### A table of density, mean nearest-neighbour distance and formation energy for crystals of two elements

For 9 crystals of two elements, the density, mean nearest-neighbour distance and formation energy were calculated with PET-OMat-S using UPET, and the results are collected in the following table. The mean atomic mass follows from the chemical formula alone and is not a result of the calculations.

| crystal | density (g/cm³) | mean nearest-neighbour distance (Å) | formation energy (eV/atom) | mean atomic mass (u) |
|---|---|---|---|---|
| Si4C (I-4m2) | 2.6 | 2.133 | 0.226 | 25 |
| LiSe (P6_3/mmc) | 3.7 | 2.607 | -0.903 | 43 |
| BaSi2 (P4_132) | 4.1 | 2.780 | -0.305 | 64 |
| Ga12W (Im-3) | 7.4 | 2.782 | 0.027 | 79 |
| CuSn2 (I4/mmm) | 7.5 | 2.885 | 0.090 | 100 |
| RhTe2 (Pnnm) | 8.1 | 2.679 | -0.408 | 119 |
| CoGe (Pnma) | 8.2 | 2.348 | -0.209 | 66 |
| Mn3Co4 (R-3m) | 9.2 | 2.426 | 0.066 | 57 |
| Au3Pd2 (C2/m) | 15.9 | 2.839 | -0.100 | 161 |

Of all the entries, CuSn2 reaches the largest mean nearest-neighbour distance and Si4C the smallest mean nearest-neighbour distance, at 2.885 Å and 2.133 Å respectively. A tendency can be seen for the mean atomic mass to be higher in crystals whose mean nearest-neighbour distance is larger. For LiSe and CoGe the tendency does not hold. With 2.607 Å, the mean nearest-neighbour distance of LiSe is larger than the 2.348 Å of CoGe, yet its mean atomic mass, 43 u, is lower than 66 u.